This brief covers 10 films with (110) faces. Their surface energy and density of states near the Fermi level, as listed in the table, were calculated with r2SCAN in GPAW.

```
crystal        crystal structure    film  surface energy (J/m²)  DOS within 0.2 eV of the Fermi level (states/eV per atom)
AlRe2B2(110)                Cmmm   8.8 Å                   2.94                                                      0.537
TaVRu2(110)               P4/mmm   4.1 Å                   2.71                                                      1.215
Ta2NbIr(110)             Heusler   9.0 Å                   2.68                                                      0.709
NbAlCo2(110)              P4/mmm   5.9 Å                   2.45                                                      0.782
FeSi(110)              CsCl type   5.8 Å                   1.98                                                      0.671
TiAlCu2(110)             Heusler   4.2 Å                   1.90                                                      0.851
ZrHfC2(110)               P4/mmm   7.0 Å                   1.83                                                      0.148
LiPd2Ge(110)             Heusler   6.4 Å                   0.91                                                      0.420
LiMgPdSn(110)              F-43m   6.8 Å                   0.91                                                      0.384
CdAg(110)              CsCl type  11.7 Å                   0.82                                                      0.357
```

In terms of surface energy, AlRe2B2(110) (2.94 J/m²) and CdAg(110) (0.82 J/m²) mark the two ends of the range. Crystals with a higher density of states near the Fermi level tend to have a higher surface energy as well.

The tendency does not hold for TiAlCu2(110) compared with AlRe2B2(110). Although the density of states near the Fermi level of TiAlCu2(110) is higher, 0.851 states/eV per atom as opposed to 0.537 states/eV per atom, its surface energy of 1.90 J/m² is lower than the 2.94 J/m² of AlRe2B2(110). Averaged over the 3 crystals that contain aluminium, the surface energy is 2.43 J/m². For the remaining crystals the mean is 1.69 J/m².